Calculations with PBEsol in the unnamed plane-wave code give the electron mean free path at 300 K and mean nearest-neighbour distance shown here. The set holds 10 crystals that contain germanium.

```
crystal   structure  electron mean free path at 300 K (nm)  mean nearest-neighbour distance (Å)
Ta2Si3Ge       Amm2                                   13.6                                 2.68
MoGe2        I4/mmm                                   12.9                                 2.66
NbGeSb       P4/nmm                                   12.7                                 2.74
TiRu2Ge      P4/mmm                                   11.4                                 2.61
ZrTiGe2        R-3m                                   11.1                                 2.61
LaAl2Ge2      P-3m1                                    8.3                                 2.66
ZrCuGe2      P4/nmm                                    7.1                                 2.59
LiAuGe     P6_3/mmc                                    6.6                                 2.66
V2GeC           R3m                                    6.1                                 2.16
ScRuGe        P-62m                                    4.2                                 2.58
```

Mean nearest-neighbour distance spans from 2.16 Å for V2GeC to 2.74 Å for NbGeSb. So NbGeSb has the largest mean nearest-neighbour distance and V2GeC the smallest mean nearest-neighbour distance. There is a tendency here. Crystals with a longer electron mean free path at 300 K mostly show a larger mean nearest-neighbour distance too. TiRu2Ge goes against this. Its electron mean free path at 300 K is longer than that of LiAuGe, 11.4 nm against 6.6 nm. Yet its mean nearest-neighbour distance is smaller: 2.61 Å against 2.66 Å.